Effective electron mass and volume per atom of crystals of space group R3

For 13 crystals of space group R3 we calculated the effective electron mass and volume per atom with PBE, using VASP 6.6.1. The results are collected in the table below.

| crystal | electron mass (mₑ) | volume per atom (Å³) |
|---|---|---|
| CrCuGe2O6 | 1.4 | 10.177 |
| Sc2AlGa3In2O12 | 0.3 | 11.045 |
| Ca2MgZn3O6 | 0.3 | 13.979 |
| Mg2Zn2GeSn3O12 | 0.2 | 11.400 |
| LiSn2SbO6 | 1.8 | 12.972 |
| MgHfZnSiO6 | 0.4 | 10.287 |
| La2ScInO6 | 0.6 | 14.286 |
| KLiTaNbO6 | 0.9 | 13.000 |
| LuAl3O6 | 0.4 | 9.752 |
| Na3LiNb4O12 | 2.3 | 12.820 |
| LaAlBi2O6 | 0.8 | 14.785 |
| MgTi2CdO6 | 2.7 | 11.321 |
| Mg2ZrHfO6 | 2.3 | 11.774 |

The volume per atom spans a range from 9.752 Å³ for LuAl3O6 up to 14.785 Å³ for LaAlBi2O6. Comparing the volume per atom column with the effective electron mass column, we find no clear pattern between the two.